## Computed density of states near the Fermi level and distance to the site's neighbours of point defects in crystals that contain vanadium

The following table holds the density of states near the Fermi level and distance to the site's neighbours of 18 point defects in crystals that contain vanadium. All values come from calculations with PBEsol in the unnamed code.

```
crystal,crystal structure,defect,DOS within 0.4 eV of the Fermi level (states/eV per atom),mean distance to neighbours (Å)
V3Sn,Pm-3n,16.7% Mo,1.2,2.86
V3Pd,Pm-3n,8.33% Mo,1.3,2.78
VIr,P4/mmm,"Ta-doped, cell of 32 atoms",1.0,2.74
VRu,CsCl type,"W-doped, cell of 32 atoms",1.4,2.70
V3Si,Pm-3n,"Mn-doped, cell of 32 atoms",1.2,2.68
V3Ir,Pm-3n,"Pt-doped, cell of 32 atoms",0.9,2.66
V,bcc,6.25% Ti,1.6,2.62
V3Ge,Pm-3n,"Si-doped, cell of 32 atoms",1.3,2.59
ZrV2CN2,P3m1,25% S,0.6,2.58
VCo2WSi2,Pmc2_1,25% Ni,0.7,2.58
V7Co,Im-3m,"Ti-doped, cell of 32 atoms",1.3,2.57
VMoB4,Pmmm,"Nb-doped, cell of 24 atoms",0.4,2.38
TaNbVN3,P-6,5.56% S,0.3,2.28
Hf3VN4,Cmmm,"C-doped, cell of 32 atoms",0.4,2.19
Ta3Nb2VC3,P3m1,"Ti-doped, cell of 36 atoms",0.5,2.13
VC,rock salt,6.25% Ti,0.5,2.09
V3CrO8,Cmmm,"Ta-doped, cell of 24 atoms",0.4,1.97
HfTi2VO8,Cmm2,"Cr-doped, cell of 24 atoms",0.3,1.96
```

The distance to the site's neighbours and the density of states near the Fermi level tend to move together: where the distance to the site's neighbours is larger, the density of states near the Fermi level is usually higher too. A comparison of V3Sn with 16.7% Mo and V with 6.25% Ti runs against this tendency. V3Sn with 16.7% Mo has the larger distance to the site's neighbours of the two (2.86 Å against 2.62 Å), while its density of states near the Fermi level (1.2 states/eV per atom) is lower than that of V with 6.25% Ti (1.6 states/eV per atom). V3Sn with 16.7% Mo has the largest distance to the site's neighbours in the table (2.86 Å), and Cr-doped HfTi2VO8 has the smallest distance to the site's neighbours (1.96 Å). The distance to the site's neighbours barely separates Si-doped V3Ge (2.59 Å) from ZrV2CN2 with 25% S (2.58 Å), while the density of states near the Fermi level does: 1.3 states/eV per atom against 0.6 states/eV per atom.